### Crystals that contain boron: band gaps

The band gaps were calculated for 9 crystals that contain boron. The method is PBEsol0. The program is VASP. All structures had been relaxed with r2SCAN first. That is a different method from the one used here. The mean atomic mass comes from the formula, not from the calculations.

| crystal | mean atomic mass (u) | band gap (eV) |
|---|---|---|
| AlB4P4N (R3m) | 21 | 2.53 |
| Ga2BSbAs2 (P3m1) | 70 | 2.01 |
| B2SbAs (Cm) | 55 | 1.91 |
| In3BN4 (P3m1) | 51 | 1.77 |
| GaB2Sb2As (Imm2) | 68 | 1.69 |
| YScB4N6 (Cm) | 22 | 3.95 |
| AlAg2BS4 (I-4) | 48 | 3.83 |
| YScBN3 (Imm2) | 31 | 2.50 |
| B2AsP (Cm) | 32 | 2.34 |

The largest value of the band gap is 3.95 eV, for YScB4N6. The smallest is 1.69 eV, for GaB2Sb2As. The band gap and the mean atomic mass tend to move in opposite directions. A larger band gap mostly goes with a lower mean atomic mass. One exception is Ga2BSbAs2. It has a larger band gap than In3BN4 (2.01 eV against 1.77 eV), but a higher mean atomic mass (70 u against 51 u). Mean band gap of the 3 crystals that contain antimony: 1.87 eV. Mean band gap of the others: 2.82 eV.